## A table of substitution energy, distance to the site's neighbours and change in volume per atom for arsenic-doped crystals that contain selenium

The table below lists the substitution energy, distance to the site's neighbours and change in volume per atom of 7 arsenic-doped crystals that contain selenium, all calculated with PET-MAD-S 1.6+D3(BJ) in UPET 0.3.1.

| crystal | crystal structure | defect | substitution energy (eV) | mean distance to neighbours (Å) | change in volume (%) |
|---|---|---|---|---|---|
| Cu3PSe4 | I-42m | As-doped, cell of 32 atoms | 0.188 | 2.4160 | 1.2 |
| W2SeS3 | P3m1 | As-doped, cell of 24 atoms | 1.633 | 2.5490 | 0.8 |
| WMoSe2S2 | P3m1 | As-doped, cell of 24 atoms | 1.682 | 2.5375 | 0.6 |
| Mo4Se5S3 | P3m1 | As-doped, cell of 36 atoms | 1.451 | 2.5586 | 0.3 |
| Zr2Sn2Se5S3 | Cm | As-doped, cell of 24 atoms | 1.838 | 2.6815 | 0.2 |
| MoSeS | P-6m2 | As-doped, cell of 36 atoms | 0.995 | 2.5449 | -0.1 |
| Mo2TeSe3 | P3m1 | As-doped, −3% biaxial strain in the (0001) plane, cell of 24 atoms | 0.883 | 2.5375 | -0.1 |

As a general pattern, the substitution energy tends to be higher where the distance to the site's neighbours is larger. Some crystals may not follow it. Not every pair follows it. Compare As-doped Mo4Se5S3 and As-doped WMoSe2S2: the distance to the site's neighbours of As-doped Mo4Se5S3 is 2.5586 Å, that of As-doped WMoSe2S2 is 2.5375 Å, but for the substitution energy we find 1.451 eV for As-doped Mo4Se5S3 and 1.682 eV for As-doped WMoSe2S2, so the substitution energy of As-doped Mo4Se5S3 is lower.

Even with almost the same distance to the site's neighbours, 2.5375 Å for As-doped WMoSe2S2 and 2.5449 Å for As-doped MoSeS, these two crystals differ clearly in substitution energy, at 1.682 eV and 0.995 eV. A quick scan shows that the substitution energy ranges from 0.188 eV for As-doped Cu3PSe4 up to 1.838 eV for As-doped Zr2Sn2Se5S3.